# Table of volume per atom and density for crystals that contain zinc

Values of volume per atom and density for 9 crystals that contain zinc follow. They were calculated with PET-MAD-S 1.6 in UPET. Mean atomic masses follow from the formulas, not from the calculations.

| crystal | volume per atom (Å³) | mean atomic mass (u) | density (g/cm³) |
|---|---|---|---|
| ZnAl4Ag2Pd (Amm2) | 15.98 | 61.93 | 6.436 |
| ZnBeS2 (P-4m2) | 16.92 | 34.63 | 3.399 |
| Zn4SeS3 (Pm) | 20.38 | 54.58 | 4.448 |
| Zn6Sb3As (R-3m) | 23.45 | 83.25 | 5.894 |
| Li2ZnSnSe4 (I-4) | 24.81 | 64.23 | 4.299 |
| ZnGeTe2 (R-3m) | 24.97 | 98.30 | 6.537 |
| Zn3Hg3TeSe5 (P31m) | 27.04 | 110.03 | 6.758 |
| Zn5Cd2Te7 (R3m) | 30.34 | 103.21 | 5.650 |
| ZnCdTe2 (Pmm2) | 31.71 | 108.25 | 5.668 |

Of all entries, ZnCdTe2 has the largest volume per atom and ZnAl4Ag2Pd the smallest volume per atom, at 31.71 Å³ and 15.98 Å³. In most cases a crystal with a larger volume per atom also has a higher mean atomic mass. Compared with ZnAl4Ag2Pd, ZnBeS2 has the larger volume per atom (16.92 Å³ against 15.98 Å³), yet its mean atomic mass of 34.63 u is lower than the 61.93 u of ZnAl4Ag2Pd. The volume per atom hardly separates Li2ZnSnSe4 (24.81 Å³) from ZnGeTe2 (24.97 Å³), while the mean atomic mass does, at 64.23 u and 98.30 u. The 4 crystals that contain tellurium have a mean volume per atom of 28.52 Å³, the others one of 20.31 Å³. These calculations do not show whether all of these crystals can be made. Some exist only on paper.